Calculated with LDA in CP2K, the surface energy, density of states near the Fermi level and mean nearest-neighbour distance of 9 films with (0001) faces are collected in the table below.

```
crystal       crystal structure    film  surface energy (J/m²)  DOS within 0.2 eV of the Fermi level (states/eV per atom)  mean nearest-neighbour distance (Å)
VSi2(0001)               P6_222   4.2 Å                  2.461                                                      0.755                                2.414
Cu2Sn3(0001)           P6_3/mmc  18.8 Å                  0.760                                                      0.358                                2.599
Al(0001)               P6_3/mmc   7.1 Å                  0.936                                                      0.362                                2.790
Ag(0001)               P6_3/mmc  11.7 Å                  1.167                                                      0.282                                2.837
Sb(0001)                   R-3m   7.4 Å                  0.322                                                      0.117                                2.902
Zr(0001)                    hcp  10.2 Å                  1.884                                                      1.534                                3.009
Sc(0001)                    hcp  15.3 Å                  1.456                                                      2.310                                3.087
In(0001)               P6_3/mmc   8.1 Å                  0.436                                                      0.491                                3.240
Y(0001)                     hcp   8.4 Å                  1.187                                                      2.059                                3.387
```

- At 2.461 J/m², the surface energy of VSi2(0001) is the highest in the set, and at 0.322 J/m², that of Sb(0001) is the lowest.
- In most pairs, the crystal with the higher surface energy also has the higher density of states near the Fermi level.
- The tendency fails for Ag(0001) and In(0001). Although Ag(0001) has the higher surface energy, 1.167 J/m² against 0.436 J/m², its density of states near the Fermi level of 0.282 states/eV per atom is lower than the 0.491 states/eV per atom of In(0001).
- The comparison of VSi2(0001) with Sc(0001) gives one more exception. Although VSi2(0001) has the higher surface energy (2.461 J/m² against 1.456 J/m²), its density of states near the Fermi level is lower than that of Sc(0001) (0.755 states/eV per atom against 2.310 states/eV per atom).